Recorded below are the band gap and ionisation energy of 7 films with (11-20) faces. Every value was calculated with HSE06 using VASP 6.6.1. Before these calculations, all structures were relaxed with PBEsol.

| crystal | crystal structure | film | band gap (eV) | ionisation energy (eV) |
|---|---|---|---|---|
| NaLi5P2(11-20) | P3m1 | 4.3 Å | 1.2 | 3.191 |
| Sn2SeS(11-20) | R-3m | 8.3 Å | 1.2 | 4.838 |
| Si3Ge2Sn(11-20) | P3m1 | 8.1 Å, H-capped | 1.8 | 5.021 |
| CaCdAsBr(11-20) | P-6m2 | 4.8 Å | 2.7 | 5.320 |
| AlCuO2(11-20) | P6_3/mmc | 7.1 Å | 3.0 | 5.544 |
| GaAs(11-20) | wurtzite | 4.0 Å | 2.5 | 5.917 |
| Cd2HgSeS2(11-20) | P3m1 | 6.3 Å | 2.3 | 6.200 |

The highest ionisation energy belongs to Cd2HgSeS2(11-20) (6.200 eV) and the lowest to NaLi5P2(11-20) (3.191 eV). The ionisation energy and the band gap broadly go together: crystals whose ionisation energy is higher mostly have a larger band gap. An exception is Cd2HgSeS2(11-20): its ionisation energy is higher than that of CaCdAsBr(11-20) (6.200 eV against 5.320 eV), yet its band gap is smaller (2.3 eV against 2.7 eV).